For 10 films with (100) faces, the table shows the work function and density of states near the Fermi level. These were obtained from PBEsol calculations in SIESTA.

```
crystal           crystal structure                    film  work function (eV)  DOS within 0.2 eV of the Fermi level (states/eV per atom)
CoNi3(100)                   I4/mmm                   6.9 Å                4.53                                                      1.500
Ti3AlGaIn(100)                    –  8 Å, In at the surface                3.89                                                      1.230
RhRu5(100)                     C2/m                  19.6 Å                5.06                                                      1.179
CoNiSi(100)                    Pnma                   7.4 Å                4.28                                                      0.961
Pd2W5Si5Ge3(100)                  –  8 Å, Pd at the surface                4.46                                                      0.710
ZrTiN(100)                     Cmmm                  10.4 Å                3.00                                                      0.669
La2CdRh2(100)                P4/mbm                  11.4 Å                2.12                                                      0.647
ZrSi(100)                      Pnma                  10.4 Å                2.33                                                      0.517
AlCuAg(100)                    I4mm                   6.3 Å                3.81                                                      0.403
Ti4MoN5(100)                   C2/m                  17.2 Å                3.71                                                      0.373
```

Most crystals with a larger work function also have a higher density of states near the Fermi level. The rule is not strict. Ti4MoN5(100) and La2CdRh2(100) go against this tendency. The work function of Ti4MoN5(100) is larger, 3.71 eV against 2.12 eV. Yet its density of states near the Fermi level is lower, 0.373 states/eV per atom against 0.647 states/eV per atom.